## Calculated values for films with (010) faces: surface energy and mean nearest-neighbour distance

For 12 films with (010) faces, the surface energy and mean nearest-neighbour distance were computed with UPET using PET-OMat-S. The values are collected in the table below.

| crystal | crystal structure | film | surface energy (J/m²) | mean nearest-neighbour distance (Å) |
|---|---|---|---|---|
| Ta2Si3Ge(010) | Amm2 | 7.0 Å | 1.787 | 2.65 |
| Ta2AsP(010) | Imm2 | 8.4 Å | 2.486 | 2.53 |
| TiSiGe(010) | Fdd2 | 4.3 Å | 1.389 | 2.51 |
| CoNi2Pt2(010) | Imm2 | 7.2 Å | 2.167 | 2.45 |
| Pt2SiGe(010) | Pmc2_1 | 18.2 Å | 1.495 | 2.43 |
| VNi2(010) | Immm | 3.5 Å | 2.813 | 2.43 |
| AlGaSe3(010) | Cc | 6.8 Å | 0.089 | 2.40 |
| Ni2SiGe(010) | Pmn2_1 | 10.5 Å | 1.536 | 2.33 |
| Zr3TiN2(010) | Amm2 | 15.4 Å | 1.883 | 2.18 |
| Zr2Ti2VN5(010) | Immm | 4.4 Å | 1.105 | 2.08 |
| Ti4CN3(010) | C2/m | 6.0 Å | 2.832 | 2.00 |
| AlBN2(010) | Pmc2_1 | 15.1 Å | 2.753 | 1.66 |

No clear relation between mean nearest-neighbour distance and surface energy emerges from this table. Consider Pt2SiGe(010) and AlGaSe3(010). Their mean nearest-neighbour distance is practically the same, 2.43 Å against 2.40 Å, but their surface energy is not, at 1.495 J/m² against 0.089 J/m².